Each of the 9 films that contain arsenic in the table was calculated with r2SCAN using the unnamed code, and the columns give their minimum direct gap, ionisation energy and electron affinity. These calculations start from structures relaxed with PBE, not with the method used for the properties themselves.

| crystal | crystal structure | film | minimum direct gap (eV) | ionisation energy (eV) | electron affinity (eV) |
|---|---|---|---|---|---|
| Al2AsP(010) | Cm | 7.9 Å | 1.8 | 5.84 | 4.2 |
| In5AsP4(100) | Imm2 | 8.5 Å | 1.4 | 5.40 | 4.0 |
| K2NaAlAs2(010) | Ibam | 22.7 Å | 1.4 | 2.04 | 0.8 |
| Ga5InAs3P3(10-10) | P31m | 18.1 Å | 1.3 | 5.20 | 3.9 |
| Al2Ga2SbAs3(11-20) | R3m | 10.4 Å | 1.2 | 5.14 | 4.2 |
| Ga2InAs3(010) | Imm2 | 6.2 Å | 1.2 | 5.24 | 4.8 |
| CdAs(001) | Pbca | 8.2 Å | 1.0 | 4.73 | 3.8 |
| Sr4As2O(100) | I4/mmm | 9.7 Å | 0.7 | 2.64 | 1.9 |
| InAs(110) | zinc blende | 19.6 Å | 0.5 | 5.08 | 4.5 |

On the whole, the electron affinity is larger where the ionisation energy is higher. The trend does not hold for In5AsP4(100) and InAs(110). With 5.40 eV, In5AsP4(100) has the higher ionisation energy (against 5.08 eV for InAs(110)), but its electron affinity is smaller: 4.0 eV against 4.5 eV. The mean electron affinity is 4.3 eV for the 4 crystals that contain indium and 3.0 eV for all other crystals in the table. The electron affinity ranges from 0.8 eV for K2NaAlAs2(010) to 4.8 eV for Ga2InAs3(010).